## The mean nearest-neighbour distance, density and formation energy of crystals of space group P6_3/mmc

Here we turn to 13 crystals of space group P6_3/mmc. Their mean nearest-neighbour distance, density and formation energy, as calculated with PET-MAD-S 1.6 in UPET 0.3.1, are listed in the table that follows.

```
crystal	mean nearest-neighbour distance (Å)	density (g/cm³)	formation energy (eV/atom)
CaHCl	2.4659	2.49	-1.675
NaBr	2.8913	2.65	-1.843
Al3BC3	1.9880	3.01	0.628
MgTe	2.8205	3.97	-0.992
Zr2As2S	2.6396	5.45	-1.081
NbS	2.3955	5.56	-0.673
Ti2GeC	2.2772	5.63	-0.923
LuAl3	2.8239	5.77	-0.421
Sc2Pb	3.0038	7.01	-0.475
Hf2Al3C4	2.0960	7.64	-0.657
Ag3Au	2.9046	12.30	-0.037
LiAu3	2.8009	14.97	-0.331
HfRe2	2.7268	17.98	-0.448
```

For these crystals, knowing the mean nearest-neighbour distance tells us little about the density, since the two are not clearly related here. In the table, Sc2Pb has the largest mean nearest-neighbour distance and Al3BC3 the smallest, with values of 3.0038 Å and 1.9880 Å respectively. Although the mean nearest-neighbour distance of MgTe, 2.8205 Å, is close to that of LiAu3, 2.8009 Å, the density of the two is clearly different: 3.97 g/cm³ against 14.97 g/cm³.